Listed here are 7 crystals of space group P2/c with their minimum optical phonon frequency and maximum zone-centre phonon frequency without LO shift. The values come from calculations with r2SCAN, run in VASP. Mean atomic masses in the table come directly from the formulas, not from the calculations.

| crystal | min. optical phonon at Γ (cm⁻¹) | mean atomic mass (u) | max. phonon at Γ, no LO shift (cm⁻¹) |
|---|---|---|---|
| NbAlO4 | 156.65 | 30.6 | 848.86 |
| ScNbO4 | 140.31 | 33.6 | 820.69 |
| NbGaO4 | 134.79 | 37.8 | 826.96 |
| NbInO4 | 119.05 | 45.3 | 808.16 |
| LaTaO4 | 102.37 | 64.0 | 794.25 |
| AgAuTe4 | 42.75 | 135.9 | 169.57 |
| MgWS4 | 32.51 | 56.1 | 456.49 |

A higher maximum zone-centre phonon frequency without LO shift goes, on the whole, with a higher minimum optical phonon frequency. NbGaO4 runs against this tendency: its maximum zone-centre phonon frequency without LO shift of 826.96 cm⁻¹ is higher than that of ScNbO4 (820.69 cm⁻¹), yet its minimum optical phonon frequency, 134.79 cm⁻¹, is lower than the 140.31 cm⁻¹ of ScNbO4. Among the 4 crystals that contain niobium, the maximum zone-centre phonon frequency without LO shift averages 826.17 cm⁻¹. The remaining crystals average 473.44 cm⁻¹. Down one group of the periodic table, with only one element changed, the maximum zone-centre phonon frequency without LO shift falls at each step: NbAlO4 848.86 cm⁻¹, NbGaO4 826.96 cm⁻¹, NbInO4 808.16 cm⁻¹.